Transverse speed of sound, bulk modulus and Poisson's ratio across crystals of space group Cm

This page collects the calculated transverse speed of sound, bulk modulus and Poisson's ratio of 18 crystals of space group Cm, obtained with PET-OMAD-S in UPET.

```
crystal       transverse speed of sound (km/s)  bulk modulus (GPa)  Poisson's ratio
ScNbSiGeTe8                                1.7               30.69           0.2460
GeSn2Te3Se                                 1.7               36.21           0.2888
Ga2CdSnSb4                                 1.9               42.19           0.2895
Zn3Cd5Te8                                  1.7               42.89           0.3259
Cd8Te6SeS                                  1.5               42.94           0.3582
Mg6Sb3As                                   2.0               44.10           0.3391
AlIn2BSb4                                  2.1               51.48           0.3019
Al7Sb4As3                                  2.8               56.02           0.2668
Mg5TeSeS3                                  3.5               64.01           0.2268
AlInB4Sb6                                  2.6               72.85           0.2760
Al2Ga3InP6                                 3.3               77.15           0.2794
Ti5Se3S                                    3.1               89.32           0.2600
Al2B4Sb2As3P                               3.5               93.47           0.2472
Al3CuAg                                    2.5               99.33           0.3478
ZrTaV4                                     1.6              149.98           0.4287
WSiSn                                      3.2              172.85           0.2220
Sc2Al3GaN6                                 5.7              219.30           0.2195
WMo2N3                                     4.2              354.59           0.2575
```

On the whole, the Poisson's ratio is lower where the transverse speed of sound is higher. Not all crystals follow this. Al2Ga3InP6 has a higher transverse speed of sound than ScNbSiGeTe8 (3.3 km/s against 1.7 km/s) but a higher Poisson's ratio (0.2794 against 0.2460). A further exception: with 2.5 km/s against 1.7 km/s, Al3CuAg has a higher transverse speed of sound than GeSn2Te3Se, yet a higher Poisson's ratio (0.3478 against 0.2888).